The table collects r2SCAN results from the unnamed code for the electron mean free path at 300 K, electron–phonon coupling constant and mean nearest-neighbour distance of 13 crystals that contain titanium.

| crystal | electron mean free path at 300 K (nm) | electron–phonon coupling λ | mean nearest-neighbour distance (Å) |
|---|---|---|---|
| Ti3Pd (Pm-3n) | 1.5 | 0.762 | 2.595 |
| TiAl5 (R-3c) | 4.8 | 0.521 | 2.744 |
| TiNbCu (P4/nmm) | 3.2 | 0.690 | 2.677 |
| Ti4BN3 (Pm-3m) | 5.7 | 0.632 | 2.145 |
| Ti2VSi2 (P4/mbm) | 9.1 | 0.187 | 2.453 |
| TiOs (CsCl type) | 59.7 | 0.081 | 2.668 |
| Ti4InGeC2 (P-6m2) | 9.5 | 0.271 | 2.308 |
| Ti4CN3 (Pm-3m) | 4.7 | 0.590 | 2.127 |
| Ti5Al4Cu (P4/mmm) | 5.4 | 0.329 | 2.771 |
| HfTi2NiSi4 (Pm) | 2.7 | 0.631 | 2.412 |
| Ti4CN3 (Cmmm) | 5.2 | 0.538 | 2.118 |
| Li2TiAl (Heusler) | 3.1 | 0.474 | 2.672 |
| TiNiSi2 (Pmn2_1) | 6.4 | 0.276 | 2.404 |

The electron–phonon coupling constant mostly decreases as the electron mean free path at 300 K increases: a longer electron mean free path at 300 K usually comes with a smaller electron–phonon coupling constant. The tendency does not hold for Ti4BN3 and Li2TiAl. With an electron mean free path at 300 K of 5.7 nm, Ti4BN3 exceeds Li2TiAl (3.1 nm) in this respect, but its electron–phonon coupling constant of 0.632 is larger than that of Li2TiAl, which is 0.474. Of all crystals listed, TiOs shows the longest electron mean free path at 300 K, at 59.7 nm, while Ti3Pd shows the shortest, at 1.5 nm.